## Notes on work function, density of states near the Fermi level and surface energy in films that contain nickel

Below are 14 films that contain nickel with their work function, density of states near the Fermi level and surface energy. All values were calculated in GPAW at the PBE level.

| crystal | crystal structure | film | work function (eV) | DOS within 0.2 eV of the Fermi level (states/eV per atom) | surface energy (J/m²) |
|---|---|---|---|---|---|
| Ni4Pt3(100) | C2/m | 5.3 Å | 5.15 | 1.8 | 2.1 |
| CoNiB2(010) | Amm2 | 5.8 Å | 4.94 | 0.7 | 2.8 |
| MnNi3(111) | Cu3Au type | 6.2 Å | 4.79 | 1.3 | 2.1 |
| NiCu(10-10) | R-3m | 3.6 Å | 4.78 | 1.3 | 1.9 |
| VCo2NiSi2(100) | Pmn2_1 | 5.4 Å | 4.73 | 1.0 | 2.3 |
| NiCuRu(110) | I4mm | 9.1 Å | 4.71 | 1.5 | 2.2 |
| AlNi2As(100) | Pmn2_1 | 5.3 Å | 4.71 | 0.7 | 1.4 |
| NiPtSiGe(100) | P2_1 | 4.9 Å | 4.67 | 0.4 | 0.6 |
| NiIrRu2Ge2(001) | P-4m2 | 18.7 Å | 4.56 | 1.4 | 1.5 |
| Ni2SiGe(100) | P2_1 | 4.7 Å | 4.55 | 0.4 | 0.7 |
| TiNiSi4(11-20) | R-3m | 7.3 Å | 4.54 | 0.5 | 1.4 |
| NiRuGe2(100) | P2_1 | 14.3 Å | 4.40 | 0.5 | 1.4 |
| NiPdTe4(010) | C2/m | 4.0 Å | 4.26 | 0.7 | 0.4 |
| NiPdBi2(10-10) | P-3m1 | 11.0 Å | 4.19 | 0.7 | 0.6 |

CoNiB2(010) has the highest surface energy, at 2.8 J/m². NiPdTe4(010) has the lowest, at 0.4 J/m². The work function broadly follows the surface energy: a higher surface energy usually comes with a larger work function. Compare NiRuGe2(100) with NiPtSiGe(100): NiRuGe2(100) has the higher surface energy (1.4 J/m² against 0.6 J/m²) but the smaller work function (4.40 eV against 4.67 eV).